The electron affinity and band gap listed here for 17 single layers are calculated values. We obtained them with PBE0@PBE in GPAW. All crystal structures were first relaxed with r2SCAN+D3(BJ), and the calculations were then done on those structures.

```
crystal,electron affinity (eV),band gap (eV)
ZrIN,3.60,3.25
ZnCdBr2Cl2,2.91,5.54
Zr2Se3S,4.43,2.14
W3MoS8,3.32,3.07
GeSn3S8,4.84,2.73
AlSe,2.86,3.01
AlCl3,1.42,7.86
GaTe,2.88,2.78
HfSe2,4.26,2.12
GaSe,3.04,3.59
InSe,3.11,3.03
Bi2Sb2Te5S,3.95,1.66
SbAsI6,3.44,3.37
In2Te5,3.35,2.39
AuBr,2.58,3.67
WMoS4,3.44,2.98
CaH2O2,0.65,6.08
```

As a rule, the electron affinity is smaller where the band gap is larger. This is a tendency, not a strict law. SbAsI6 and GaTe go against this tendency. SbAsI6 has the larger band gap of the two (3.37 eV against 2.78 eV), yet its electron affinity (3.44 eV) is larger than that of GaTe (2.88 eV). Of the crystals listed, AlCl3 has the largest band gap (7.86 eV) and Bi2Sb2Te5S the smallest (1.66 eV).